### Crystals of three elements: maximum atomic spin moments

Using the unnamed code with r2SCAN, the maximum atomic spin moments were calculated for 11 crystals of three elements. The table below shows what came out. The mean atomic mass is not a result of the calculations. It follows directly from the chemical formula.

| crystal | structure | mean atomic mass (u) | max. spin moment of an atom (μB) |
|---|---|---|---|
| NbVO4 | Pmma | 34.64 | 1.152 |
| MgGa6Co6 | P6/mmm | 61.25 | 1.641 |
| MnGaRu2 | Heusler | 81.70 | 3.080 |
| MoBiF6 | R-3 | 52.36 | 1.991 |
| AlCo2Si | P2_1 | 43.23 | 0.649 |
| MnFe2Si | Heusler | 48.68 | 2.789 |
| ZrNiO3 | R-3 | 39.58 | 1.687 |
| Sr3MnN3 | P6_3/m | 51.40 | 1.382 |
| MnSiN2 | Pna2_1 | 27.76 | 3.865 |
| HfMnZn | Ama2 | 99.60 | 3.551 |
| ScFeO3 | R32 | 29.76 | 3.818 |

Sorting the crystals by mean atomic mass does not bring any order into the maximum atomic spin moment. In this table, the two properties are not clearly related. On average, the maximum atomic spin moment is 2.933 μB for the 5 crystals that contain manganese and 1.823 μB for all the others. Among these crystals, the maximum atomic spin moment is largest for MnSiN2, where it reaches 3.865 μB. It is smallest for AlCo2Si, at 0.649 μB.